The following table gives calculated formation energy, band gap and effective hole mass for 8 crystals of space group Cm. The calculations used PBE and were carried out in GPAW. Note for newcomers: the mean atomic mass column comes from the chemical formula, not from the calculations.

```
crystal      mean atomic mass (u)  formation energy (eV/atom)  band gap (eV)  hole mass (mₑ)
In2Sb2Te5Se                   119                      −0.204           0.30             0.4
RbNaAu6S4                     118                      −0.271           1.04             1.8
Mg2Cd3HgTe6                   113                      −0.552           0.81             0.2
ZnCdSeS                        72                      −0.688           0.99             0.3
Ge2SnS3                        60                      −0.300           0.88             0.5
Si9Ge5                         44                       0.023           0.54             0.2
Zn3Be3Se2S4                    42                      −0.846           2.85             0.4
Li3PSe3S                       40                      −0.809           2.00             1.1
```

The band gap spans a range from 0.30 eV for In2Sb2Te5Se up to 2.85 eV for Zn3Be3Se2S4. In most rows, a larger band gap is paired with a lower formation energy. Treat this as a tendency, not a rule. A counterexample: RbNaAu6S4 (band gap 1.04 eV, formation energy −0.271 eV/atom) and Mg2Cd3HgTe6 (band gap 0.81 eV, formation energy −0.552 eV/atom). The band gap of RbNaAu6S4 is larger, yet its formation energy is higher. Averaged over the 5 crystals that contain sulfur, the band gap is 1.55 eV, compared with 0.55 eV for the remaining crystals.